## Table of maximum zone-centre phonon frequency without LO shift and elastic constant C12 for crystals of space group I4mm

I calculated the maximum zone-centre phonon frequency without LO shift and elastic constant C12 of 9 crystals of space group I4mm with PET-OMAD-S in UPET, and the table below lists the results.

```
crystal     max. phonon at Γ, no LO shift (cm⁻¹)  C12 (GPa)
Cs2GeI5Br                                 179.60        6.4
CuAgAu                                    200.16      101.2
La2Sc2SiSn                                247.36        2.8
SrMg2AlIn                                 278.50       37.7
ZrTiMoN3                                  594.31      272.5
ZrHf2C2N                                  614.92      171.4
Zr2Hf2TiN5                                635.66      211.8
Hf2TiNb2N5                                659.43      248.7
TaNbWC3                                   664.24      291.3
```

Of all rows, TaNbWC3 shows the highest maximum zone-centre phonon frequency without LO shift, at 664.24 cm⁻¹. The lowest maximum zone-centre phonon frequency without LO shift belongs to Cs2GeI5Br, at 179.60 cm⁻¹. On the whole the elastic constant C12 goes up with the maximum zone-centre phonon frequency without LO shift, with some exceptions. One exception is Zr2Hf2TiN5: its maximum zone-centre phonon frequency without LO shift is higher than that of ZrTiMoN3 (635.66 cm⁻¹ against 594.31 cm⁻¹), yet its elastic constant C12 is lower (211.8 GPa against 272.5 GPa). Averaged over the 4 crystals that contain nitrogen, the maximum zone-centre phonon frequency without LO shift is 626.08 cm⁻¹. For the rest it is 313.97 cm⁻¹.